Films that contain scandium, mean nearest-neighbour distance, density of states near the Fermi level and work function

For 12 films that contain scandium I ran PBEsol calculations in the unnamed plane-wave code to get the mean nearest-neighbour distance, density of states near the Fermi level and work function. The values are in the table.

```
crystal                crystal structure                     film  mean nearest-neighbour distance (Å)  DOS within 0.2 eV of the Fermi level (states/eV per atom)  work function (eV)
Sc3RuC4(100)                        Immm                    8.2 Å                               1.8460                                                      0.588               3.615
ScIn3C3(11-20)                     P-6m2                    5.7 Å                               2.1411                                                      0.319               4.491
ScMnGa2Ni4(100)                        –   8 Å, Sc at the surface                               2.4470                                                      0.645               3.913
ScPd7As2(100)                     I4/mmm                    6.0 Å                               2.5145                                                      0.494               4.458
Sc4Hf2Pt9Si6(010)                      –  13 Å, Hf at the surface                               2.5321                                                      0.389               4.232
La3Sc2Pt10Si5Ge5(010)                  –  11 Å, Sc at the surface                               2.5368                                                      0.521               4.539
ScP(11-20)                      P6_3/mmc                    9.2 Å                               2.5560                                                      0.288               4.240
Sc2BiP(11-20)                   P6_3/mmc                    7.6 Å                               2.6305                                                      0.691               3.786
ScZrGa2Ge2(010)                     Amm2                    9.7 Å                               2.7475                                                      0.440               4.137
La3Sc2InCu6(110)                       –   7 Å, Sc at the surface                               2.8168                                                      1.059               3.005
LaScSb(100)                       I4/mmm                    4.5 Å                               3.0228                                                      1.842               3.112
AcLaSc2(111)                           –   9 Å, Sc at the surface                               3.3779                                                      2.046               3.138
```

Of all rows, La3Sc2Pt10Si5Ge5(010) shows the largest work function, at 4.539 eV. The smallest work function belongs to La3Sc2InCu6(110), at 3.005 eV. On the whole the density of states near the Fermi level falls as the work function rises, with some exceptions. La3Sc2Pt10Si5Ge5(010) and Sc4Hf2Pt9Si6(010) do not fit the trend: work function 4.539 eV against 4.232 eV, yet density of states near the Fermi level 0.521 states/eV per atom against 0.389 states/eV per atom, so the density of states near the Fermi level of La3Sc2Pt10Si5Ge5(010) is higher. I split the table: the 4 crystals that contain lanthanum average 3.449 eV in work function, the remaining ones 4.109 eV.